Table of band gap and electron affinity for films with (100) faces that contain oxygen

Below are 13 films with (100) faces that contain oxygen. For each, the band gap and electron affinity were calculated. The calculations used PBE in Quantum ESPRESSO.

```
crystal         crystal structure    film  band gap (eV)  electron affinity (eV)
TeO3(100)                    Pnma   7.9 Å           0.66                    8.20
TiWO5(100)                 Pmn2_1   9.5 Å           1.21                    5.36
SrSnO3(100)                  Pnma   8.7 Å           1.36                    4.64
ZrGeO4(100)                  Cmmm   6.6 Å           1.67                    6.19
LaNbSi2O8(100)              I-4m2  10.4 Å           2.38                    4.53
GeO2(100)                  rutile   4.5 Å           2.46                    6.12
BaLaGaO4(100)                I4mm   4.0 Å           2.55                    1.73
ZrHfO4(100)                  Pmmn   5.4 Å           2.61                    2.25
TiGeO4(100)               P-42_1m   4.6 Å           2.94                    5.19
AlGaO3(100)                  C2/m  17.7 Å           3.03                    3.80
LaLuO3(100)                  Pnma   9.0 Å           3.15                    2.19
YClO(100)                  P4/nmm   5.9 Å           3.47                    3.21
NaTaO3(100)                  Cmcm   7.2 Å           3.97                    3.47
```

The band gap ranges from 0.66 eV for TeO3(100) to 3.97 eV for NaTaO3(100). Crystals with a larger electron affinity mostly have a smaller band gap. Check NaTaO3(100) and BaLaGaO4(100) for yourself. NaTaO3(100) has the larger electron affinity (3.47 eV, against 1.73 eV for BaLaGaO4(100)), yet its band gap (3.97 eV) is larger than that of BaLaGaO4(100) (2.55 eV).